For 6 crystals with the wurtzite structure, the formation energy, lattice parameter c, mean nearest-neighbour distance and density given below were calculated with SCAN+rVV10 using VASP 6.6.1.

| crystal | formation energy (eV/atom) | c (Å) | mean nearest-neighbour distance (Å) | density (g/cm³) |
|---|---|---|---|---|
| AsS | 0.368 | 5.059 | 2.2760 | 3.8 |
| HgS | -0.191 | 6.794 | 2.5460 | 7.6 |
| CdSe | -0.666 | 7.049 | 2.6398 | 5.6 |
| InAs | -0.291 | 7.057 | 2.6267 | 5.6 |
| HgSe | -0.170 | 7.095 | 2.6546 | 8.0 |
| HgTe | -0.134 | 7.505 | 2.7989 | 8.1 |

Among these crystals the formation energy is highest for AsS (0.368 eV/atom) and lowest for CdSe (-0.666 eV/atom). Here density gives no clear indication of formation energy.